The table lists 7 films that contain manganese together with their work function and maximum atomic spin moment, calculated with optB86b-vdW in VASP 6.6.1. The crystal structures had previously been relaxed with PBEsol.

```
crystal          crystal structure                    film  work function (eV)  max. spin moment of an atom (μB)
MnAlGe(100)                 P4/nmm                   5.8 Å               4.699                              2.35
MnAlCoSn(110)                    –  8 Å, Sn at the surface               4.430                              2.35
MnCrAl2Ge2(100)                  –  8 Å, Cr at the surface               4.646                              2.38
MnCo(110)                CsCl type                   9.9 Å               4.938                              3.17
MnFeCo2(010)                     –  8 Å, Mn at the surface               5.015                              3.17
MnPt3(111)              Cu3Au type                  11.2 Å               5.436                              3.87
MnTe(11-20)               wurtzite                   8.9 Å               4.793                              4.31
```

With respect to the work function, the extremes are MnPt3(111) at 5.436 eV and MnAlCoSn(110) at 4.430 eV. The maximum atomic spin moment and the work function tend to rise together across the table.

Of MnTe(11-20) and MnFeCo2(010), it is MnTe(11-20) that has the larger maximum atomic spin moment (4.31 μB, against 3.17 μB for MnFeCo2(010)). Its work function, however, is smaller: 4.793 eV against 5.015 eV. A mean work function of 4.592 eV is found for the 3 crystals that contain aluminium, and one of 5.045 eV for the rest.